### Computed change in volume per atom, distance to the site's neighbours and substitution energy for tantalum-doped crystals that contain nitrogen

We calculated the change in volume per atom, distance to the site's neighbours and substitution energy of 8 tantalum-doped crystals that contain nitrogen with SevenNet-0, running the calculations in SevenNet. The table gathers the results.

```
crystal   crystal structure                      defect  change in volume (%)  mean distance to neighbours (Å)  substitution energy (eV)
V2CN                 P4/mmm  Ta-doped, cell of 32 atoms                 2.761                            2.131                    -0.368
WN                 wurtzite  Ta-doped, cell of 36 atoms                 0.542                            2.063                    -1.582
Nb2MoN3               P-6m2  Ta-doped, cell of 24 atoms                -0.097                            2.225                    -0.105
Nb5C2N3                  Cm  Ta-doped, cell of 30 atoms                -0.097                            2.241                    -0.179
Nb2Cr2CN               P4mm  Ta-doped, cell of 24 atoms                -0.141                            2.196                    -0.222
ZrHf3N4               Pm-3m  Ta-doped, cell of 32 atoms                -0.856                            2.249                     1.389
Zr2TiN3               P-3m1  Ta-doped, cell of 24 atoms                -1.248                            2.227                     1.180
Zr3CN2                P-3m1  Ta-doped, cell of 24 atoms                -1.302                            2.289                     0.856
```

Sort the rows by substitution energy and the distance to the site's neighbours mostly climbs along with it, so a higher substitution energy usually means a larger distance to the site's neighbours. Ta-doped Nb2MoN3 and Ta-doped Nb5C2N3 run against this tendency. Ta-doped Nb2MoN3 has the higher substitution energy of the two (-0.105 eV and -0.179 eV), while its distance to the site's neighbours is smaller (2.225 Å and 2.241 Å). Group the crystals by whether they contain zirconium. The 3 that do have a mean distance to the site's neighbours of 2.255 Å, the others one of 2.171 Å.